**Crystals that contain yttrium: calculated Debye temperature, mean nearest-neighbour distance, longitudinal speed of sound and shear modulus**

Using MACE at the MACE-MPA-0 level, we calculated the Debye temperature, mean nearest-neighbour distance, longitudinal speed of sound and shear modulus of 15 crystals that contain yttrium. The results are tabulated below.

```
crystal         structure  elastic Debye temperature (K)  mean nearest-neighbour distance (Å)  longitudinal speed of sound (km/s)  shear modulus (GPa)
YCoCu                Imma                            284                                 2.69                                4.44                   33
YPtBi        half-Heusler                            204                                 2.92                                3.52                   35
Y3ScO               Pm-3m                            356                                 2.65                                5.23                   44
YSbO4            I4_1/amd                            411                                 1.97                                5.98                   47
YAl3PN3                Cm                            569                                 1.99                                7.76                   61
Y2ScGaO6               R3                            502                                 2.11                                6.92                   62
La3Lu4YO12             Pm                            398                                 2.23                                5.39                   68
YWO4                 Cmmm                            443                                 2.04                                6.18                   69
Y2In3N5              R-3m                            449                                 2.39                                5.82                   75
YNbO4              P2_1/c                            547                                 2.04                                7.38                   77
YCoIr4               Cmmm                            296                                 2.61                                4.58                   78
LuYAl2O6             Imm2                            538                                 1.96                                6.57                   83
Y4AlN5               C2/m                            574                                 2.33                                7.25                   95
Y2Sc4AlInN8           P-1                            680                                 2.24                                7.98                  117
YAl6GaN8             C2/m                            835                                 2.01                                9.24                  135
```

The shear modulus and the Debye temperature broadly move together: crystals with a higher shear modulus mostly show a higher Debye temperature. Compare YCoIr4 with YAl3PN3: the former has the higher shear modulus, at 78 GPa against 61 GPa, but its Debye temperature of 296 K is lower than the 569 K of YAl3PN3. In terms of shear modulus, the extremes are YAl6GaN8 (135 GPa) and YCoCu (33 GPa).